**Table of formation energy, shear modulus and Debye temperature for crystals that contain tin**

This exercise uses 14 crystals that contain tin. Their formation energy, shear modulus and Debye temperature come from calculations with SevenNet-0 in SevenNet. The mean atomic mass needs no calculation of the crystal. The formula is enough.

```
crystal              formation energy (eV/atom)  mean atomic mass (u)  shear modulus (GPa)  elastic Debye temperature (K)
InAg7AuSn (Pm)                            0.019                   119                10.41                            128
GeSn (wurtzite)                           0.037                    96                11.97                            162
ZnSn3Te4 (Pm-3m)                         −0.254                   116                16.08                            170
Ba6SnPbO2 (Fm-3m)                        −1.455                   118                15.83                            171
SnPb3Te3Se (P4/mmm)                      −0.434                   150                20.93                            172
Si2Ge2Sn (Cm)                             0.054                    64                20.30                            249
Na8GeSnO6 (P1)                           −1.450                    29                16.89                            311
Ca6GeSnO2 (Fm-3m)                        −1.633                    46                32.21                            358
V6AlSn (Pm-3)                            −0.098                    56                45.66                            366
Sr4GeSnO8 (C2/m)                         −2.434                    48                54.81                            430
Ba3ZrSn2O9 (P4/mmm)                      −2.583                    59                83.82                            480
ZrHfSn2O8 (P-1)                          −2.549                    53                82.41                            493
HfSiSn2O8 (Immm)                         −2.305                    48                87.42                            525
SiGe2SnO8 (P2)                           −1.810                    35               103.02                            646
```

Of all the crystals, SiGe2SnO8 has the highest shear modulus. It is 103.02 GPa. At the other end stands InAg7AuSn, with 10.41 GPa. Crystals with a higher shear modulus mostly have a higher Debye temperature as well. The trend fails for SnPb3Te3Se and Na8GeSnO6. Their shear modulus values are 20.93 GPa and 16.89 GPa. Their Debye temperature values are 172 K and 311 K. The Debye temperature of SnPb3Te3Se is lower, although its shear modulus is higher. Take the 8 crystals that contain oxygen. Their shear modulus is 59.55 GPa on average. The remaining crystals average 20.89 GPa.